### Band gap, ionisation energy, electron affinity and surface energy of films with (110) faces

Listed below are 11 films with (110) faces together with their band gap, ionisation energy, electron affinity and surface energy. All values were obtained from LDA calculations performed in VASP 6.6.1.

| crystal | crystal structure | film | band gap (eV) | ionisation energy (eV) | electron affinity (eV) | surface energy (J/m²) |
|---|---|---|---|---|---|---|
| Cs2NaScF6(110) | Fm-3m | 9.1 Å | 6.01 | 8.047 | 2.0 | 0.49 |
| SrF2(110) | fluorite | 6.0 Å | 5.46 | 6.570 | 1.1 | 0.74 |
| CsCl(110) | CsCl type | 16.8 Å | 4.58 | 5.678 | 1.1 | 0.24 |
| RbBr(110) | CsCl type | 5.6 Å | 3.70 | 5.491 | 1.8 | 0.23 |
| TiO2(110) | I4_1/amd | 5.3 Å | 2.81 | 7.520 | 4.7 | 1.31 |
| MgO(110) | rock salt | 8.8 Å | 2.13 | 4.931 | 2.8 | 2.56 |
| CdTe(110) | zinc blende | 4.5 Å | 1.92 | 5.504 | 3.6 | 0.31 |
| AgGaS2(110) | I-42d | 5.9 Å | 1.65 | 6.206 | 4.6 | 0.55 |
| BaS(110) | rock salt | 17.8 Å | 1.50 | 4.028 | 2.5 | 0.80 |
| K3Sb(110) | Fm-3m | 14.5 Å | 0.39 | 3.008 | 2.6 | 0.34 |
| GaSb(110) | zinc blende | 10.7 Å | 0.38 | 4.665 | 4.3 | 0.67 |

Crystals with a larger band gap tend to have a higher ionisation energy as well, although the relation is not strict. The tendency does not hold for RbBr(110) and AgGaS2(110). Although the band gap of RbBr(110) is larger (3.70 eV compared with 1.65 eV), its ionisation energy, 5.491 eV, is lower than that of AgGaS2(110), 6.206 eV.